Crystals that contain germanium: mean nearest-neighbour distance, density of states near the Fermi level and density

For 9 crystals that contain germanium, mean nearest-neighbour distance, density of states near the Fermi level and density were calculated with HSEsol using the unnamed plane-wave code. The results are given below.

```
crystal         structure  mean nearest-neighbour distance (Å)  DOS within 0.2 eV of the Fermi level (states/eV per atom)  density (g/cm³)
Ti6Si2Ge            P-62m                               2.5650                                                      0.421              5.0
Ti2VSi4Ge2           C222                               2.5286                                                      0.257              5.5
Ti2NbSi4Ge2          C222                               2.5468                                                      0.237              5.7
Ti2MoSi4Ge2          C222                               2.5255                                                      0.223              6.0
Ti2TaSi4Ge2          C222                               2.5447                                                      0.230              6.9
NiGe                 Pnma                               2.3030                                                      0.188              8.5
Mo6Si2Ge            P-62m                               2.5329                                                      0.378              9.1
PtSiGe       half-Heusler                               2.5247                                                      0.311              9.9
Ta6Si2Ge            P-62m                               2.6106                                                      0.685             13.9
```

Of all entries, Ta6Si2Ge shows the largest mean nearest-neighbour distance (2.6106 Å) and NiGe the smallest (2.3030 Å). Density of states near the Fermi level and mean nearest-neighbour distance tend to move together here. Crystals with a higher density of states near the Fermi level mostly show a larger mean nearest-neighbour distance. PtSiGe and Ti2TaSi4Ge2 do not follow this tendency. PtSiGe has the higher density of states near the Fermi level (0.311 states/eV per atom against 0.230 states/eV per atom), but its mean nearest-neighbour distance is smaller (2.5247 Å against 2.5447 Å). A second exception is Mo6Si2Ge against Ti2NbSi4Ge2: the density of states near the Fermi level of Mo6Si2Ge is higher (0.378 states/eV per atom against 0.237 states/eV per atom), yet its mean nearest-neighbour distance is smaller (2.5329 Å against 2.5468 Å). The series Ti2VSi4Ge2 2.5286 Å, Ti2NbSi4Ge2 2.5468 Å, Ti2TaSi4Ge2 2.5447 Å shows no steady trend in mean nearest-neighbour distance, although only one element changes down its group.